**Electron affinity, minimum direct gap and ionisation energy in films that contain tellurium, computed values**

The table lists electron affinity, minimum direct gap and ionisation energy for 10 films that contain tellurium, all calculated at the PBE level with GPAW. Geometries come from an earlier relaxation with PBEsol.

| crystal | crystal structure | film | electron affinity (eV) | minimum direct gap (eV) | ionisation energy (eV) |
|---|---|---|---|---|---|
| Bi2Sb2Te3S3(010) | Cm | 4.1 Å | 3.2 | 1.5 | 4.700 |
| Mg2Zn2Te3S(010) | Cm | 6.4 Å | 3.5 | 2.2 | 5.496 |
| SnPb3Te2Se2(100) | C2/m | 14.4 Å | 3.6 | 0.3 | 3.918 |
| Zn2TeS(11-20) | R3m | 6.1 Å | 3.6 | 2.0 | 5.478 |
| CdTe(110) | zinc blende | 11.5 Å | 3.8 | 1.4 | 5.209 |
| ZnCdHgTe3(100) | Imm2 | 9.0 Å | 3.9 | 1.2 | 5.046 |
| Ge3Sn2Te3Se2(010) | Cm | 6.3 Å | 4.1 | 0.3 | 4.374 |
| CdHgTeSe(11-20) | P3m1 | 8.9 Å | 4.3 | 1.1 | 5.368 |
| Hg2TeSe(11-20) | R3m | 9.0 Å | 4.4 | 0.6 | 5.053 |
| GaInTeS(100) | Pmn2_1 | 8.2 Å | 4.9 | 0.8 | 5.379 |

- Broadly, where the ionisation energy is higher, the minimum direct gap is larger too.
- Not every pair fits. GaInTeS(100) has 5.379 eV for the ionisation energy and Bi2Sb2Te3S3(010) has 4.700 eV, but the minimum direct gap of GaInTeS(100) (0.8 eV) is smaller than that of Bi2Sb2Te3S3(010) (1.5 eV).
- At 5.496 eV, the ionisation energy of Mg2Zn2Te3S(010) is the highest in the set, while SnPb3Te2Se2(100) sits at the bottom with 3.918 eV.